For 18 crystals of space group Fm-3m, we calculated the minimum direct gaps with r2SCAN in GPAW 26.7.0, and the results are listed in the table. Keep in mind that the structures were not relaxed with the same method: the relaxation was done with PBE. Unlike the other columns, the mean atomic mass needs no calculation, since the formula alone fixes it.

| crystal | mean atomic mass (u) | minimum direct gap (eV) |
|---|---|---|
| Cs2NaYF6 | 49 | 7.8 |
| ScTaPb2O6 | 74 | 3.0 |
| Sr2FeH6 | 26 | 1.9 |
| Ba2TaBiO6 | 76 | 3.0 |
| Ba2NbAlO6 | 49 | 3.4 |
| Cs2NaLuCl6 | 68 | 6.0 |
| FePb2H6 | 53 | 1.3 |
| Ba2TaBiS6 | 86 | 1.4 |
| Cs2NaLaCl6 | 64 | 5.4 |
| K2NbSbO6 | 39 | 2.6 |
| KLaHf2O6 | 63 | 3.2 |
| Cs2LaAgCl6 | 73 | 4.2 |
| Ba2ScNbO6 | 51 | 3.1 |
| Ca2TiSiO6 | 25 | 2.8 |
| Sr2NbInO6 | 48 | 4.1 |
| Ba2LuNbO6 | 64 | 3.4 |
| Cs2CdHgCl6 | 79 | 1.1 |
| Sr2TiSnO6 | 44 | 3.5 |

Knowing the minimum direct gap of a crystal here tells you little about its mean atomic mass. Averaged over the 3 crystals that contain sodium, the minimum direct gap is 6.4 eV, compared with 2.8 eV for the remaining ones.